**Maximum atomic spin moment and band gap on the k-point mesh for a set of crystals of space group P2_1/c that contain oxygen**

We report the maximum atomic spin moment and band gap on the k-point mesh of 10 crystals of space group P2_1/c that contain oxygen. The values were obtained from r2SCAN calculations in VASP. Structural relaxation was carried out earlier with a separate method, PBE+U. Zero stands for any gap under 0.1 eV.

| crystal | max. spin moment of an atom (μB) | gap on the k-point mesh (eV) |
|---|---|---|
| Li2MnS2O8 | 4.6 | 4.3 |
| Ti2MnAs2O10 | 4.5 | 1.9 |
| Cs3FeO3 | 3.9 | 2.1 |
| Zn2FeAs2O8 | 3.7 | 0.0 |
| Fe2NiP2O8 | 3.6 | 0.9 |
| Ca2FeB2O6 | 3.6 | 1.4 |
| MnSe2O6 | 2.9 | 1.8 |
| Co2PdP2O8 | 2.8 | 1.0 |
| Ni3SeO6 | 1.7 | 1.2 |
| VTlOF4 | 0.0 | 2.7 |

Li2MnS2O8 shows the largest maximum atomic spin moment, 4.6 μB. At the other end, VTlOF4 has the smallest maximum atomic spin moment, 0.0 μB. The data give no clear sign that the band gap on the k-point mesh depends on the maximum atomic spin moment.